# Calculated maximum atomic spin moment, volume per atom and density of states near the Fermi level for crystals of space group P-6m2 that contain germanium

For 10 crystals of space group P-6m2 that contain germanium, the maximum atomic spin moment, volume per atom and density of states near the Fermi level were calculated with PBEsol in GPAW 26.7.0 and are given in the table.

| crystal | max. spin moment of an atom (μB) | volume per atom (Å³) | DOS within 0.2 eV of the Fermi level (states/eV per atom) |
|---|---|---|---|
| Mn2CoCuGe2 | 2.4 | 12.18 | 0.689 |
| Mn2CoPdGe2 | 2.7 | 12.98 | 0.749 |
| Mn2CoNiGe2 | 2.5 | 11.92 | 0.775 |
| Mn2Co2SiGe | 2.2 | 11.38 | 0.792 |
| Mn2CoAuGe2 | 2.9 | 13.79 | 0.805 |
| VPt4Ge | 0.9 | 14.85 | 0.935 |
| Co3Ge2 | 0.8 | 12.54 | 0.947 |
| Co4PtGe | 1.6 | 11.99 | 1.178 |
| Co4NiGe | 1.5 | 10.97 | 1.314 |
| Ru4GeSn | 0.5 | 14.69 | 1.432 |

Crystals with a larger maximum atomic spin moment tend to have a lower density of states near the Fermi level. This does not hold for Mn2CoAuGe2 and Mn2CoCuGe2. The maximum atomic spin moment of Mn2CoAuGe2 is larger, 2.9 μB against 2.4 μB, while its density of states near the Fermi level is higher, 0.805 states/eV per atom against 0.689 states/eV per atom. A further exception is found for Co4PtGe and VPt4Ge: the maximum atomic spin moment of Co4PtGe is larger (1.6 μB against 0.9 μB), yet its density of states near the Fermi level is higher than that of VPt4Ge (1.178 states/eV per atom against 0.935 states/eV per atom). The largest maximum atomic spin moment in the table is found for Mn2CoAuGe2 (2.9 μB), the smallest for Ru4GeSn (0.5 μB).